This section reports the maximum gap near the Fermi level and defect formation energy of 14 point defects in crystals that contain silicon. The values were calculated with VASP 6.6.1, using PBEsol.

| crystal | crystal structure | defect | max. gap near the Fermi level (eV) | defect formation energy (eV) |
|---|---|---|---|---|
| SiO2 | P3_221 | Si vacancy, cell of 26 atoms | 3.8 | 7.69 |
| Ti4Pt4SiGe3 | Amm2 | Ti vacancy (site 2 of 3), cell of 23 atoms | 0.4 | 4.35 |
| SiC | P6_3mc | Li interstitial, cell of 33 atoms | 2.0 | 2.32 |
| Si5GeN8 | R-3m | Ge-on-Si antisite (4-fold site), cell of 28 atoms | 2.5 | 2.03 |
| SiC2 | P3m1 | C vacancy (site 1 of 4), −1.2% biaxial strain in the (0001) plane, cell of 23 atoms | 0.3 | 1.79 |
| SiGeO4 | P2_1 | O interstitial, cell of 25 atoms | 3.4 | 1.69 |
| Si2Ge3SnN8 | Pm | Sn-on-Ge antisite (site 3 of 3), cell of 28 atoms | 2.0 | 1.48 |
| SiGe | Pmma | Si-on-Ge antisite, −1.2% biaxial strain in the (100) plane, cell of 32 atoms | 0.3 | 0.00 |
| SiGe2 | Imma | Si-on-Ge antisite (next to 2 Ge and 2 Si), cell of 30 atoms | 0.4 | -0.01 |
| SiGe7 | C2/m | Si-on-Ge antisite (site 5 of 5), cell of 32 atoms | 0.2 | -0.03 |
| Si5Ge2 | Cm | Ge-on-Si antisite (site 9 of 10), cell of 28 atoms | 0.4 | -0.03 |
| SiGeSn2O8 | C2/m | Ge-on-Sn antisite, cell of 36 atoms | 1.2 | -0.13 |
| Si5Ge | P3m1 | F interstitial, cell of 25 atoms | 0.5 | -1.42 |
| SnSiO4 | C222_1 | Si-on-Sn antisite, cell of 24 atoms | 3.3 | -4.50 |

Within this set, the defect formation energy cannot be inferred from the maximum gap near the Fermi level in any clear way. A mean defect formation energy of -1.05 eV is obtained for the 3 crystals that contain tin, compared with 1.67 eV for the others. The defect formation energies range from -4.50 eV for the Si-on-Sn antisite in SnSiO4 to 7.69 eV for the Si vacancy in SiO2.

Neutral defects are considered, with energies referred to the pure elements as the source and sink of atoms.